We calculated the minimum direct gap, electron affinity and ionisation energy of 11 films with (110) faces. The method was rSCAN. The program was VASP. The results are collected in the table below. All structures had been relaxed in advance. That relaxation used PBEsol, a different method.

```
crystal,crystal structure,film,minimum direct gap (eV),electron affinity (eV),ionisation energy (eV)
SiO2(110),I-42d,8.8 Å,4.3,4.347,8.57
V2Cd2O7(110),C2/m,5.4 Å,3.0,4.730,7.68
BN(110),zinc blende,7.6 Å,3.7,3.857,6.90
ZrO2(110),I4_1/amd,7.1 Å,3.8,2.413,6.20
AlN(110),–,"11 Å, Al at the surface",3.3,2.825,5.88
SiC(110),zinc blende,"6.2 Å, H-capped",2.9,2.558,5.42
CsI(110),CsCl type,12.7 Å,4.1,1.105,5.21
TiPtGe(110),half-Heusler,12.5 Å,0.2,4.262,4.47
ScInN2(110),P4/mmm,6.8 Å,0.8,3.737,3.91
Sc2Al5N7(110),–,"11 Å, Sc at the surface",2.0,1.786,3.62
C(110),diamond,"22.7 Å, H-capped",2.3,0.710,3.03
```

There is a tendency in the table. Crystals with a higher ionisation energy generally show a larger minimum direct gap. It holds for most crystals, but not necessarily for all. Not every crystal follows this trend. Compare V2Cd2O7(110) with CsI(110). V2Cd2O7(110) has the higher ionisation energy of the two, 7.68 eV against 5.21 eV. Yet its minimum direct gap is smaller, 3.0 eV against 4.1 eV.